**Screening films with (0001) faces that contain tin by surface energy and work function**

This screening covered 8 films with (0001) faces that contain tin. Their surface energy and work function were computed with PBEsol in Quantum ESPRESSO and are collected in the table.

| crystal | crystal structure | film | surface energy (J/m²) | work function (eV) |
|---|---|---|---|---|
| RbSn3(0001) | P6_3/mmc | 8.1 Å | 0.256 | 2.3 |
| HgSn3(0001) | P6_3/mmc | 11.0 Å | 0.405 | 4.3 |
| Al2Sn(0001) | P6_222 | 13.0 Å | 0.555 | 4.0 |
| Cu3Sn(0001) | P6_3/mmc | 6.4 Å | 1.164 | 4.6 |
| MoSn2(0001) | P6_222 | 7.4 Å | 1.293 | 4.3 |
| Fe3Sn(0001) | P6_3/mmc | 8.5 Å | 1.697 | 4.7 |
| Ti3Sn(0001) | P6_3/mmc | 4.7 Å | 1.699 | 4.3 |
| Mo3Sn(0001) | P6_3/mmc | 4.7 Å | 1.703 | 4.8 |

- Crystals with a larger work function tend to have a higher surface energy as well, though not without exceptions.
- The trend has exceptions. Cu3Sn(0001) has a larger work function than Ti3Sn(0001) (4.6 eV against 4.3 eV), yet its surface energy, 1.164 J/m², is lower than that of Ti3Sn(0001), 1.699 J/m².
- Of all the crystals in the table, Mo3Sn(0001) has the largest work function (4.8 eV) and RbSn3(0001) has the smallest work function (2.3 eV).